Table of crystals that contain arsenic with their Poisson's ratio, Young's modulus, transverse speed of sound and mean nearest-neighbour distance

I calculated the Poisson's ratio, Young's modulus, transverse speed of sound and mean nearest-neighbour distance for 11 crystals that contain arsenic with GFN1-xTB, using tblite, and put the results in the table below.

<table>
<tr><th>crystal</th><th>structure</th><th>Poisson's ratio</th><th>Young's modulus (GPa)</th><th>transverse speed of sound (km/s)</th><th>mean nearest-neighbour distance (Å)</th></tr>
<tr><td>In5As3P2</td><td>Imm2</td><td>0.36</td><td>49.4</td><td>1.9</td><td>2.59</td></tr>
<tr><td>Ga3InAs4</td><td>P-4m2</td><td>0.33</td><td>62.2</td><td>2.1</td><td>2.49</td></tr>
<tr><td>Ga2InAs3</td><td>Imm2</td><td>0.32</td><td>64.9</td><td>2.1</td><td>2.47</td></tr>
<tr><td>AlAs</td><td>wurtzite</td><td>0.32</td><td>72.5</td><td>2.7</td><td>2.41</td></tr>
<tr><td>Al4As3N</td><td>Pmm2</td><td>0.31</td><td>79.3</td><td>2.8</td><td>2.19</td></tr>
<tr><td>Al7As5P2</td><td>R3m</td><td>0.30</td><td>79.9</td><td>3.0</td><td>2.40</td></tr>
<tr><td>AlGa3In2AsP5</td><td>P1</td><td>0.30</td><td>85.4</td><td>2.8</td><td>2.43</td></tr>
<tr><td>Al2AsP</td><td>P-4m2</td><td>0.29</td><td>86.4</td><td>3.3</td><td>2.39</td></tr>
<tr><td>Al3AsP2</td><td>I-4m2</td><td>0.28</td><td>89.4</td><td>3.5</td><td>2.39</td></tr>
<tr><td>B4AsPN2</td><td>P1</td><td>0.28</td><td>241.8</td><td>5.1</td><td>1.64</td></tr>
<tr><td>AlB5As2P4</td><td>P3m1</td><td>0.23</td><td>210.1</td><td>4.9</td><td>1.97</td></tr>
</table>

Going up in transverse speed of sound, the mean nearest-neighbour distance mostly goes down: a higher transverse speed of sound tends to come with a smaller mean nearest-neighbour distance. Al7As5P2 doesn't fit that tendency. Its transverse speed of sound is higher than that of Al4As3N (3.0 km/s against 2.8 km/s), yet its mean nearest-neighbour distance is larger (2.40 Å against 2.19 Å). Of all the crystals listed, In5As3P2 has the largest mean nearest-neighbour distance and B4AsPN2 the smallest mean nearest-neighbour distance: 2.59 Å and 1.64 Å, respectively.